**Point defects in crystals that contain scandium: change in volume per atom and distance to the site's neighbours**

The table lists change in volume per atom and distance to the site's neighbours for 14 point defects in crystals that contain scandium. All values were calculated with PET-OMAD-S+D3(BJ) in UPET.

| crystal | crystal structure | defect | change in volume (%) | mean distance to neighbours (Å) |
|---|---|---|---|---|
| YSc2AlN4 | R3m | Zr-doped, cell of 32 atoms | −1.181 | 2.23 |
| Sc7AlN8 | C2/m | S-doped, cell of 32 atoms | 3.152 | 2.37 |
| Sc4In3N7 | C2/m | Sn-doped, cell of 28 atoms | −0.219 | 2.22 |
| ScAlIn2N4 | Pm | 6.25% O | −0.059 | 2.13 |
| Sc2Al2In3N7 | R3m | 4.76% O | 0.198 | 2.26 |
| YScInN3 | I4mm | 16.7% O | 0.469 | 2.33 |
| YSc5GaN7 | Cm | 7.14% S | 3.485 | 2.40 |
| Ba2ScNbO6 | Fm-3m | 16.7% Cl | 10.571 | 2.47 |
| YScGaN3 | P3m1 | 16.7% Ge | −0.264 | 2.11 |
| Sc5AlN6 | C2/m | 8.33% C | 1.078 | 2.19 |
| Y3Sc2InN6 | P3m1 | Hf-doped, cell of 36 atoms | −1.198 | 2.22 |
| Sc2CdO4 | R3m | Zn-doped, cell of 28 atoms | −2.668 | 2.00 |
| ScAuSn | half-Heusler | 25% Y | 2.801 | 2.83 |
| Sc2AlInN4 | P2/m | Pb-doped, cell of 32 atoms | 1.137 | 2.26 |

- A larger change in volume per atom mostly goes with a larger distance to the site's neighbours here.
- Against this trend, the distance to the site's neighbours of ScAlIn2N4 with 6.25% O (2.13 Å) is smaller than that of Zr-doped YSc2AlN4 (2.23 Å), even though the change in volume per atom of ScAlIn2N4 with 6.25% O (−0.059 %) is larger than that of Zr-doped YSc2AlN4 (−1.181 %).
- The tendency is also broken by YSc5GaN7 with 7.14% S and ScAuSn with 25% Y. The change in volume per atom of YSc5GaN7 with 7.14% S is larger than that of ScAuSn with 25% Y (3.485 % compared with 2.801 %), yet YSc5GaN7 with 7.14% S shows a smaller distance to the site's neighbours (2.40 Å compared with 2.83 Å).
- A mean change in volume per atom of 0.600 % is found for the 11 crystals that contain nitrogen, against 3.568 % for the rest.